# Computed formation energy, mean nearest-neighbour distance and density for crystals that contain niobium

We calculated the formation energy, mean nearest-neighbour distance and density of 10 crystals that contain niobium. The calculations used PBEsol and were run in VASP 6.6.1. Unlike the other columns, the mean atomic mass was not calculated. It is taken from the formula.

<table>
<tr><th>crystal</th><th>formation energy (eV/atom)</th><th>mean nearest-neighbour distance (Å)</th><th>density (g/cm³)</th><th>mean atomic mass (u)</th></tr>
<tr><td>TiNb5W2C4 (Pm)</td><td>−0.505</td><td>2.138</td><td>9.7</td><td>77</td></tr>
<tr><td>TiNbCrN3 (P3m1)</td><td>−1.242</td><td>2.088</td><td>6.9</td><td>39</td></tr>
<tr><td>TiNbSi3Ge (C222)</td><td>−0.603</td><td>2.558</td><td>5.7</td><td>50</td></tr>
<tr><td>TaNb2VN4 (P-6m2)</td><td>−1.336</td><td>2.165</td><td>9.7</td><td>59</td></tr>
<tr><td>NbRuW2O8 (Cmmm)</td><td>−2.040</td><td>1.974</td><td>8.7</td><td>57</td></tr>
<tr><td>NbPdSi (Pnma)</td><td>−0.765</td><td>2.496</td><td>8.5</td><td>76</td></tr>
<tr><td>Ta3NbSi2 (Fmm2)</td><td>−0.609</td><td>2.590</td><td>12.1</td><td>115</td></tr>
<tr><td>ZrNbSi2O8 (I-4m2)</td><td>−2.934</td><td>1.714</td><td>4.7</td><td>31</td></tr>
<tr><td>TiNbAl2 (Heusler)</td><td>−0.148</td><td>2.753</td><td>5.0</td><td>49</td></tr>
<tr><td>Nb4Al6Ag3Si3 (Pmm2)</td><td>−0.264</td><td>2.631</td><td>6.2</td><td>59</td></tr>
</table>

The mean nearest-neighbour distance and the formation energy tend to rise together. A larger mean nearest-neighbour distance usually comes with a higher formation energy. NbPdSi and TiNb5W2C4 break the tendency. With 2.496 Å, NbPdSi has a larger mean nearest-neighbour distance than TiNb5W2C4, which has 2.138 Å. Yet the formation energy of NbPdSi, −0.765 eV/atom, is lower than that of TiNb5W2C4, −0.505 eV/atom. Of all crystals in the table, TiNbAl2 has the largest mean nearest-neighbour distance and ZrNbSi2O8 the smallest. Some of these crystals exist only on paper. The calculations do not show whether all of them can be made.